Transverse speed of sound, density, Poisson's ratio and longitudinal speed of sound of elemental crystals

Calculations with MACE-MPA-0, carried out in MACE, yielded the transverse speed of sound, density, Poisson's ratio and longitudinal speed of sound of the 8 elemental crystals shown in the table.

\begin{tabular}{lrrrrr}
\hline
crystal & structure & transverse speed of sound (km/s) & density (g/cm³) & Poisson's ratio & longitudinal speed of sound (km/s) \\
\hline
Ca & fcc & 2.044 & 1.6 & 0.3229 & 4.00 \\
Al & fcc & 3.183 & 2.7 & 0.3484 & 6.60 \\
C & P6\_3/mmc & 11.132 & 3.5 & 0.1152 & 16.88 \\
Ge & P4\_32\_12 & 2.579 & 5.5 & 0.2606 & 4.53 \\
Ge & Pm-3m & 2.131 & 6.1 & 0.3098 & 4.06 \\
As & Pm-3m & 2.661 & 6.1 & 0.2790 & 4.81 \\
Ac & fcc & 1.555 & 8.3 & 0.2428 & 2.67 \\
Mo & bcc & 3.278 & 10.2 & 0.3407 & 6.67 \\
\hline
\end{tabular}

The transverse speed of sound ranges from 1.555 km/s for Ac to 11.132 km/s for C. Sorted by longitudinal speed of sound, the crystals stand in precisely the order obtained by sorting them by transverse speed of sound.